Below you'll find minimum direct gaps of 9 crystals of space group P-3m1, as calculated with rVV10 in the unnamed plane-wave code. Mean atomic mass in the table comes from the formula, not from the calculations.

| crystal | minimum direct gap (eV) | mean atomic mass (u) |
|---|---|---|
| Y2O3 | 4.28 | 45.2 |
| ZrSn3S8 | 1.35 | 58.7 |
| HfSnS4 | 1.38 | 70.9 |
| Ge2As2Te5 | 0.41 | 103.7 |
| AlBN2 | 2.03 | 16.5 |
| Ca2Al2Se5 | 0.54 | 58.8 |
| GeBi4Te7 | 0.39 | 150.1 |
| HfSn4S10 | 1.35 | 64.9 |
| W2TeSe3 | 1.24 | 122.0 |

In general, a larger minimum direct gap goes with a lower mean atomic mass in this table. HfSnS4 goes against this: its minimum direct gap is larger than that of Ca2Al2Se5 (1.38 eV against 0.54 eV), yet its mean atomic mass is higher, 70.9 u against 58.8 u. Of all entries, Y2O3 shows the largest minimum direct gap, 4.28 eV, and GeBi4Te7 the smallest, 0.39 eV. Averaged over the 3 crystals that contain tellurium, the minimum direct gap is 0.68 eV, compared with 1.82 eV for the rest.